**Crystals of two elements compared by band gaps**

The rows hold 10 crystals of two elements. Their band gaps are calculated values, obtained with mBJ in VASP. PBE was used for the relaxation that preceded these calculations. Mean atomic mass comes from the formula alone, not from the calculations.

<table>
<tr><th>crystal</th><th>structure</th><th>mean atomic mass (u)</th><th>band gap (eV)</th></tr>
<tr><td>MgC2</td><td>I4/mmm</td><td>16.11</td><td>2.9</td></tr>
<tr><td>SiO2</td><td>C222_1</td><td>20.03</td><td>8.7</td></tr>
<tr><td>GeF2</td><td>Pnma</td><td>36.88</td><td>5.2</td></tr>
<tr><td>Si3Ge</td><td>Cmcm</td><td>39.22</td><td>1.1</td></tr>
<tr><td>GaP</td><td>wurtzite</td><td>50.35</td><td>2.2</td></tr>
<tr><td>ZrS2</td><td>P4_2/nmc</td><td>51.78</td><td>1.4</td></tr>
<tr><td>SnF2</td><td>P4_12_12</td><td>52.24</td><td>4.3</td></tr>
<tr><td>In2O3</td><td>Pbcn</td><td>55.53</td><td>2.6</td></tr>
<tr><td>Si3Ge5</td><td>P-43m</td><td>55.93</td><td>0.9</td></tr>
<tr><td>Tl2O3</td><td>R-3c</td><td>91.35</td><td>0.0</td></tr>
</table>

At the top for band gap stands SiO2, with 8.7 eV. At the bottom stands Tl2O3, with 0.0 eV. Where the mean atomic mass is higher, the band gap is mostly smaller. Exceptions exist. Take SnF2: its mean atomic mass, 52.24 u, is higher than that of Si3Ge, 39.22 u. Yet its band gap, 4.3 eV, is larger than that of Si3Ge, 1.1 eV.